The table lists the electron affinity, minimum direct gap and ionisation energy of 12 films that contain lithium, all calculated with HSE06@PBE in GPAW 26.7.0. Relaxation of the crystal structures had been done beforehand with LDA.

\begin{tabular}{lrrrrr}
\hline
crystal & crystal structure & film & electron affinity (eV) & minimum direct gap (eV) & ionisation energy (eV) \\
\hline
LiBSe2(11-20) & P3m1 & 7.0 Å & 3.002 & 2.43 & 5.30 \\
LiSbSe2(010) & Cm & 11.2 Å & 4.307 & 0.47 & 4.75 \\
Li3Sb(11-20) & P6\_3/mmc & 6.8 Å & 3.142 & 1.41 & 4.52 \\
LiZnSb(11-20) & P6\_3mc & 4.3 Å & 3.110 & 1.39 & 4.50 \\
Li2LuCl5(100) & I4/m & 12.1 Å & 3.294 & 5.06 & 8.29 \\
Li3AlGa2O6(100) & C2/m & 8.6 Å & 2.636 & 3.87 & 6.50 \\
LiAsO3(11-20) & R-3 & 9.6 Å & 4.043 & 4.78 & 8.82 \\
Li2NbBiO6(11-20) & R-3 & 5.1 Å & 5.143 & 2.82 & 7.95 \\
RbLiO(11-20) & P6\_3/mmc & 6.8 Å & 0.902 & 2.25 & 3.16 \\
LiNb2HO6(0001) & – & 9 Å, H at the surface & 3.777 & 5.38 & 9.05 \\
LiAgS(100) & Cmcm & 4.5 Å & 2.887 & 3.54 & 6.28 \\
LiGaO2(11-20) & R-3m & 5.8 Å & 2.959 & 4.27 & 7.23 \\
\hline
\end{tabular}

The minimum direct gap ranges from 0.47 eV for LiSbSe2(010) to 5.38 eV for LiNb2HO6(0001). Taken over the whole table, a larger minimum direct gap is mostly found together with a higher ionisation energy. With an ionisation energy of 4.75 eV, LiSbSe2(010) exceeds RbLiO(11-20) (3.16 eV) in this respect, yet the minimum direct gap of LiSbSe2(010), 0.47 eV, is smaller than that of RbLiO(11-20), 2.25 eV. On average, the minimum direct gap is 1.09 eV for the 3 crystals that contain antimony and 3.82 eV for the rest.